For 10 films that contain aluminium, the table gives the ionisation energy and band gap as calculated with PBE. The calculations were run in CP2K 2026.2. Before these calculations, the structures had been relaxed with a different method, PBEsol.

```json
[
  {"crystal": "AlGaB2N4(010)", "crystal structure": "Cm", "film": "4.2 Å", "ionisation energy (eV)": 5.5, "band gap (eV)": 1.53},
  {"crystal": "Al3InN4(11-20)", "crystal structure": "P3m1", "film": "8.0 Å", "ionisation energy (eV)": 5.4, "band gap (eV)": 1.49},
  {"crystal": "Al2O3(100)", "crystal structure": "C2/m", "film": "17.2 Å", "ionisation energy (eV)": 7.0, "band gap (eV)": 4.38},
  {"crystal": "TaAlO4(010)", "crystal structure": "Pbcn", "film": "5.6 Å", "ionisation energy (eV)": 7.5, "band gap (eV)": 4.50},
  {"crystal": "Al3InAs4(010)", "crystal structure": "Cm", "film": "10.2 Å", "ionisation energy (eV)": 5.1, "band gap (eV)": 0.85},
  {"crystal": "AlN(110)", "crystal structure": "rock salt", "film": "10.0 Å", "ionisation energy (eV)": 4.5, "band gap (eV)": 1.11},
  {"crystal": "Al2AsP(11-20)", "crystal structure": "P3m1", "film": "7.9 Å", "ionisation energy (eV)": 5.7, "band gap (eV)": 1.79},
  {"crystal": "AlIn3N4(11-20)", "crystal structure": "P3m1", "film": "3.4 Å", "ionisation energy (eV)": 5.6, "band gap (eV)": 1.39},
  {"crystal": "Al2Ga3Sb4As(100)", "crystal structure": "Imm2", "film": "8.6 Å", "ionisation energy (eV)": 4.7, "band gap (eV)": 0.54},
  {"crystal": "Sc4AlInN6(010)", "crystal structure": "C2/m", "film": "9.4 Å", "ionisation energy (eV)": 3.5, "band gap (eV)": 0.96}
]
```

As a general tendency, the band gap and the ionisation energy rise together: crystals whose band gap is larger usually have a higher ionisation energy. Al3InAs4(010) and AlN(110) are one counterexample. The band gap of AlN(110) (1.11 eV) is larger than that of Al3InAs4(010) (0.85 eV), but the ionisation energy of AlN(110) (4.5 eV) is lower than that of Al3InAs4(010) (5.1 eV). Taken together, the 5 crystals in the table that contain nitrogen have a mean ionisation energy of 4.9 eV. For the other crystals, the mean is 6.0 eV.